The following table contains calculated mean nearest-neighbour distance and density for 10 crystals that contain magnesium. All calculations used PET-OMat-S and were run in UPET.

```json
[
  {"crystal": "MgHgPb3Te5", "structure": "R3m", "mean nearest-neighbour distance (Å)": 3.13, "density (g/cm³)": 7.599},
  {"crystal": "Mg3Sn", "structure": "Cu3Au type", "mean nearest-neighbour distance (Å)": 3.17, "density (g/cm³)": 3.538},
  {"crystal": "MgGaAu2", "structure": "P6_3/mmc", "mean nearest-neighbour distance (Å)": 2.74, "density (g/cm³)": 10.857},
  {"crystal": "MgHgTeSe", "structure": "R3m", "mean nearest-neighbour distance (Å)": 2.72, "density (g/cm³)": 5.612},
  {"crystal": "MgZn2O3", "structure": "C2/m", "mean nearest-neighbour distance (Å)": 2.14, "density (g/cm³)": 5.604},
  {"crystal": "Mg2Cu", "structure": "Fddd", "mean nearest-neighbour distance (Å)": 2.68, "density (g/cm³)": 3.445},
  {"crystal": "Mg5HgTe5S", "structure": "Cm", "mean nearest-neighbour distance (Å)": 2.71, "density (g/cm³)": 4.205},
  {"crystal": "Sr2MgWO6", "structure": "I4/m", "mean nearest-neighbour distance (Å)": 2.10, "density (g/cm³)": 6.176},
  {"crystal": "Mg6CuAu", "structure": "P4/mmm", "mean nearest-neighbour distance (Å)": 2.98, "density (g/cm³)": 4.425},
  {"crystal": "Mg2InAgS4", "structure": "I-42m", "mean nearest-neighbour distance (Å)": 2.49, "density (g/cm³)": 3.442}
]
```

No clear relation between the density and the mean nearest-neighbour distance is apparent in this table. Although the density is nearly identical for MgHgTeSe (5.612 g/cm³) and MgZn2O3 (5.604 g/cm³), their mean nearest-neighbour distances differ markedly, at 2.72 Å and 2.14 Å. The values of density span the interval between 3.442 g/cm³, for Mg2InAgS4, and 10.857 g/cm³, for MgGaAu2.

No conclusion about the synthesis of these crystals can be drawn from calculations of this type, and some of the structures exist only on paper.